The table lists the change in volume per atom and maximum atomic spin moment of 10 point defects in crystals that contain lithium, calculated with PBEsol in VASP.

```
crystal       crystal structure                                                                 defect  change in volume (%)  max. spin moment of an atom (μB)
Li3BN2                 I4_1/amd                                              O-doped, cell of 24 atoms                  −1.7                              0.11
Li4NCl                     C2/m  Pb-doped, −1.5% biaxial strain in the (10-10) plane, cell of 24 atoms                  31.6                              0.17
Li3NbS4                   P-43m                                             As-doped, cell of 32 atoms                   0.8                              0.29
Li8SnO6                     R-3                                                               6.25% Pb                  11.5                              0.29
LiC                        Immm                                              B-doped, cell of 32 atoms                   1.2                              0.34
Li4H8Br3ClO4                 Pm                                                                 25% Ni                  −2.3                              0.89
BaLiF3         cubic perovskite                                             Co-doped, cell of 40 atoms                   1.6                              1.91
LiVF3                       R3c                                                                 25% Ti                   1.2                              2.71
Li2Cr3TeO8                 R-3m                                              W-doped, cell of 28 atoms                   3.4                              2.80
Li3MnO2F2                  Cmmm                                             Pt-doped, cell of 32 atoms                   3.8                              3.48
```

No clear relation between change in volume per atom and maximum atomic spin moment emerges from the table. The change in volume per atom ranges from −2.3 % for Li4H8Br3ClO4 with 25% Ni to 31.6 % for Pb-doped Li4NCl.